## Computed density, formation energy and mean nearest-neighbour distance for a set of crystals of space group Cm that contain selenium

Table 1 gives calculated values of density, formation energy and mean nearest-neighbour distance for 9 crystals of space group Cm that contain selenium. The calculations used PET-MAD-S 1.6+D3(BJ) and were run in UPET 0.3.1. The mean atomic mass requires no calculation beyond the formula of each crystal.

| crystal | density (g/cm³) | mean atomic mass (u) | formation energy (eV/atom) | mean nearest-neighbour distance (Å) |
|---|---|---|---|---|
| SbAsTe2Se | 6.16 | 106.17 | -0.115 | 2.848 |
| BiSb2AsTe5Se | 6.60 | 124.44 | -0.137 | 2.900 |
| Bi3SbTe3SeS2 | 6.90 | 127.46 | -0.306 | 2.813 |
| Bi4TeSe5 | 7.57 | 135.84 | -0.430 | 2.910 |
| Zn2BeHg3Se6 | 6.83 | 101.28 | -0.500 | 2.426 |
| In3SbSe4S2 | 5.55 | 84.62 | -0.621 | 2.638 |
| Cd8Te3Se5 | 5.68 | 104.81 | -0.655 | 2.679 |
| AlGa2In3Se3S3 | 4.63 | 70.33 | -0.733 | 2.480 |
| Hf2SeS3 | 6.38 | 88.69 | -1.811 | 2.559 |

Bi4TeSe5 shows the highest density in the table, with 7.57 g/cm³. AlGa2In3Se3S3 lies at the other end, with 4.63 g/cm³. In most cases, a higher mean atomic mass goes with a higher density. A counterexample is found in SbAsTe2Se and Zn2BeHg3Se6. With 106.17 u against 101.28 u, SbAsTe2Se has the higher mean atomic mass. With 6.16 g/cm³ against 6.83 g/cm³, its density is still lower than that of Zn2BeHg3Se6. The atoms of SbAsTe2Se are heavier, yet it is the less dense of the two. They take up more room, with a volume per atom of 28.60 Å³ against 24.64 Å³ for Zn2BeHg3Se6. This accounts for the difference, since density is mean atomic mass over volume per atom. Another exception involves Cd8Te3Se5 and Hf2SeS3. Here Cd8Te3Se5 has a higher mean atomic mass, 104.81 u versus 88.69 u. Its density of 5.68 g/cm³ is still lower than the 6.38 g/cm³ of Hf2SeS3. Although the atoms of Cd8Te3Se5 are heavier than those of Hf2SeS3, Cd8Te3Se5 is less dense. The reason is its volume per atom of 30.63 Å³, compared with 23.09 Å³. Density is mean atomic mass divided by this volume. Crystals that contain bismuth number 3 in this table. Their mean density is 7.02 g/cm³, compared with 5.87 g/cm³ for the others.